### Calculated mean nearest-neighbour distance and surface energy for films with (100) faces

The table below lists the mean nearest-neighbour distance and surface energy of 8 films with (100) faces, all calculated with MACE-MPA-0 in MACE.

```
crystal       crystal structure    film  mean nearest-neighbour distance (Å)  surface energy (J/m²)
TiSiO4(100)                C2/m   4.4 Å                               1.7694                    1.0
NbGaO4(100)                Cmmm   6.5 Å                               1.8737                    1.0
GeO2(100)                rutile  20.1 Å                               1.8873                    0.9
InCu3O2(100)                 P2   4.6 Å                               1.9296                    0.5
Zr6CN5(100)                C2/m   9.7 Å                               2.2224                    2.3
Co2SiGe(100)               P2_1   4.5 Å                               2.3516                    1.4
AlCo(100)                  Pmmn   9.4 Å                               2.4118                    1.8
KIn4(100)                I4/mmm   9.9 Å                               3.1575                    0.4
```

If you sort the crystals by mean nearest-neighbour distance, the surface energy jumps around without any clear trend. The surface energy ranges from 0.4 J/m² for KIn4(100) up to 2.3 J/m² for Zr6CN5(100). Averaged over the 4 crystals that contain oxygen, the surface energy is 0.8 J/m². For the remaining crystals the mean is 1.5 J/m².